For 15 crystals that contain mercury, the volume per atom, density of states near the Fermi level and density were calculated with PBE. The program used was the unnamed code. The table below shows the results. Only the mean atomic mass does not come from the calculations. It is computed from the formula.

| crystal | structure | mean atomic mass (u) | volume per atom (Å³) | DOS within 0.2 eV of the Fermi level (states/eV per atom) | density (g/cm³) |
|---|---|---|---|---|---|
| KNaInHg | P4/nmm | 94.37 | 32.67 | 0.59 | 4.797 |
| Ca3Hg2 | P4/mbm | 104.28 | 30.88 | 0.81 | 5.607 |
| Ba2MnHgS4 | P4/mmm | 82.30 | 30.11 | 0.24 | 4.539 |
| LaHg2 | P6/mmm | 180.03 | 27.02 | 0.77 | 11.064 |
| HgGeSnO | R3m | 101.98 | 25.17 | 0.17 | 6.729 |
| Hg2PBr | R-3m | 128.01 | 25.01 | 0.33 | 8.501 |
| LuHg | CsCl type | 187.78 | 24.40 | 0.70 | 12.780 |
| NaScInHg | P4/nmm | 95.84 | 23.23 | 0.56 | 6.851 |
| GdMgHgPt | F-43m | 144.31 | 21.44 | 0.62 | 11.178 |
| GdAgHgPt | F-43m | 165.20 | 21.17 | 0.58 | 12.960 |
| CuHgAs | P4/nmm | 113.02 | 19.05 | 0.34 | 9.849 |
| BeHgS2 | P4/mmm | 68.43 | 17.86 | 0.23 | 6.364 |
| CuHgPb2O4 | P4/mmm | 92.82 | 17.24 | 0.11 | 8.938 |
| FeHgPt2 | P4/mmm | 161.65 | 16.10 | 0.63 | 16.668 |
| GaNi5Hg4 | P4/m | 116.55 | 15.06 | 0.60 | 12.852 |

Crystals with a higher density of states near the Fermi level mostly have a higher mean atomic mass as well. This is a tendency, not a strict rule. Compare Ca3Hg2 and GdAgHgPt. Ca3Hg2 has the higher density of states near the Fermi level, 0.81 states/eV per atom against 0.58 states/eV per atom. Its mean atomic mass, however, is lower: 104.28 u against 165.20 u. The tendency also fails for KNaInHg and Hg2PBr. KNaInHg has the higher density of states near the Fermi level of the two (0.59 states/eV per atom and 0.33 states/eV per atom), yet the mean atomic mass of KNaInHg, 94.37 u, is lower than the 128.01 u of Hg2PBr. For KNaInHg and GdAgHgPt, the density of states near the Fermi level is 0.59 states/eV per atom and 0.58 states/eV per atom, respectively, which is nearly the same. The mean atomic mass is 94.37 u and 165.20 u, which is clearly different.